### Minimum direct gap and mean nearest-neighbour distance of crystals that contain silicon

Here are 14 crystals that contain silicon. Their minimum direct gap and mean nearest-neighbour distance were calculated with PBE in VASP 6.6.1. Mean atomic masses are from the formulas, not from the runs.

| crystal | structure | minimum direct gap (eV) | mean atomic mass (u) | mean nearest-neighbour distance (Å) |
|---|---|---|---|---|
| SiPbC2 | R3m | 0.686 | 64.8 | 1.98 |
| HfSiGeSe6 | P2 | 0.702 | 83.7 | 2.36 |
| K2Si2Sn2O7 | P-3m1 | 3.172 | 37.2 | 1.92 |
| Zr2TiSiO8 | Cmmm | 1.602 | 32.2 | 1.90 |
| ZrSiGe2O6 | P4/mmm | 1.286 | 36.1 | 2.01 |
| Si4Ge5Sn | Imm2 | 0.344 | 59.4 | 2.44 |
| Si3GeO8 | P3m1 | 4.593 | 23.7 | 1.62 |
| SiPbB12 | P4/mmm | 0.398 | 26.1 | 1.88 |
| ZnSiO3 | Imm2 | 2.302 | 28.3 | 1.85 |
| SiGeO4 | P6_3mc | 4.065 | 27.5 | 1.64 |
| Y3SiBrN4 | P-43m | 2.149 | 47.9 | 2.13 |
| CaAlSiH | P3m1 | 1.285 | 24.0 | 2.09 |
| SiO2 | P6_422 | 5.728 | 20.0 | 1.62 |
| SiGe4 | Imma | 0.178 | 63.7 | 2.46 |

The mean nearest-neighbour distance and the minimum direct gap tend to move in opposite directions: larger mean nearest-neighbour distance, smaller minimum direct gap. One exception is Y3SiBrN4. Its mean nearest-neighbour distance is larger than that of SiPbB12 (2.13 Å vs 1.88 Å), but its minimum direct gap is larger (2.149 eV vs 0.398 eV).